# Mean nearest-neighbour distance, formation energy and minimum optical phonon frequency of crystals of two elements, computed values

Listed here are 14 crystals of two elements together with their mean nearest-neighbour distance, formation energy and minimum optical phonon frequency, which were computed with PBEsol using the unnamed code.

| crystal | structure | mean nearest-neighbour distance (Å) | formation energy (eV/atom) | min. optical phonon at Γ (cm⁻¹) |
|---|---|---|---|---|
| BaIn2 | P4/nmm | 3.223 | -0.49 | 54 |
| In2Ag | I4/mcm | 2.899 | -0.05 | 52 |
| NbPt2 | Immm | 2.784 | -0.74 | 108 |
| TaMo2 | P-3m1 | 2.732 | -0.11 | 167 |
| TaW7 | Cmmm | 2.726 | -0.03 | 48 |
| TaAl2 | P6_222 | 2.705 | -0.05 | -64 |
| LaAl6 | Pm-3m | 2.671 | 0.61 | -99 |
| LuSi | Cmcm | 2.647 | -0.87 | 110 |
| Ta3Pt | Pm-3n | 2.643 | -0.43 | 65 |
| W3As4 | I4/mmm | 2.612 | 0.10 | 50 |
| RuSi | WC type | 2.457 | -0.55 | 272 |
| Sc6O | P-31m | 2.216 | -0.87 | 153 |
| TaC | P6_3/mmc | 2.129 | -0.46 | 178 |
| Sc2O3 | R-3c | 2.056 | -3.61 | 204 |

The formation energy and the minimum optical phonon frequency tend to move in opposite directions: where the formation energy is higher, the minimum optical phonon frequency is mostly lower. This is not without exceptions. TaMo2, whose formation energy of -0.11 eV/atom is higher than that of BaIn2 (-0.49 eV/atom), has a minimum optical phonon frequency of 167 cm⁻¹, which is higher than the 54 cm⁻¹ of BaIn2. Among the entries, RuSi has the highest minimum optical phonon frequency at 272 cm⁻¹, while LaAl6 has the lowest, at -99 cm⁻¹. Any phonon frequency below zero in this table is an imaginary one, and it follows that the structure in question is not stable in its present form.